Computed values of shear modulus and Debye temperature for elemental crystals

For 11 elemental crystals, the shear modulus and Debye temperature were calculated with PET-OMat-S, using UPET 0.3.1, and are given below.

```
crystal  structure  shear modulus (GPa)  elastic Debye temperature (K)
Ac             fcc                    6                          80.49
Mg            R-3m                   18                         367.76
Ag             fcc                   22                         189.93
S            Pm-3m                   24                         359.78
Sb           Pm-3m                   28                         216.75
Ge            Ia-3                   34                         291.05
Pt             fcc                   46                         201.35
Ti          P6/mmm                   63                         472.44
Fe             fcc                   99                         498.80
Tc             fcc                  126                         456.19
C             Ia-3                  529                        2223.15
```

The Debye temperature ranged from 80.49 K for Ac to 2223.15 K for C. The shear modulus tended to follow the Debye temperature. Crystals whose Debye temperature was higher generally showed a higher shear modulus. The tendency did not hold for Mg and Pt. Mg had a Debye temperature of 367.76 K and a shear modulus of 18 GPa, while Pt had 201.35 K and 46 GPa, so the higher Debye temperature came with the lower shear modulus.